# Crystals of four elements: computed exciton binding energy, refractive index at 589 nm with excitons and energy of the first bright exciton

The table below lists exciton binding energy, refractive index at 589 nm with excitons and energy of the first bright exciton for 11 crystals of four elements, all calculated with HSE06+BSE in VASP 6.6.1. All structures used here come from an earlier relaxation with HSE06+D3.

```
crystal   structure  binding energy of the lowest direct exciton (eV)  refractive index at 589 nm, with excitons  first bright exciton (eV)
H4CSN2      P-42_1m                                              2.47                                       1.84                        4.1
H4CSN2       P2_1/c                                              2.43                                       1.80                        4.7
H4CN2O      P-42_1m                                              2.40                                       1.66                        5.4
AsPN2F4          Cm                                              2.18                                       1.68                        4.4
H4CN2O       P2_1/c                                              2.00                                       1.63                        4.8
GeH9C3Cl     P2_1/m                                              1.93                                       1.73                        4.9
SnH9C3Cl     P2_1/m                                              1.57                                       1.77                        4.5
TeH4CN2      P2_1/c                                              1.50                                       1.99                        3.1
H4SeCN2        Pnma                                              1.44                                       2.01                        3.3
ZrWMoO8        P3m1                                              1.31                                       2.06                        3.7
PbH9C3Cl     P2_1/m                                              1.09                                       1.86                        4.1
```

For refractive index at 589 nm with excitons, the range runs from 1.63 for H4CN2O (P2_1/c) up to 2.06 for ZrWMoO8. Sorting by energy of the first bright exciton mostly sorts by refractive index at 589 nm with excitons in reverse: crystals with a higher energy of the first bright exciton generally show a lower refractive index at 589 nm with excitons.

H4CSN2 (P2_1/c) and AsPN2F4 are a case where it does not hold. H4CSN2 (P2_1/c) has 4.7 eV for energy of the first bright exciton and AsPN2F4 has 4.4 eV, yet the refractive index at 589 nm with excitons of H4CSN2 (P2_1/c) is higher, at 1.80 against 1.68. Moving down the group along GeH9C3Cl 1.73, SnH9C3Cl 1.77, PbH9C3Cl 1.86, each step gives a larger value for the refractive index at 589 nm with excitons.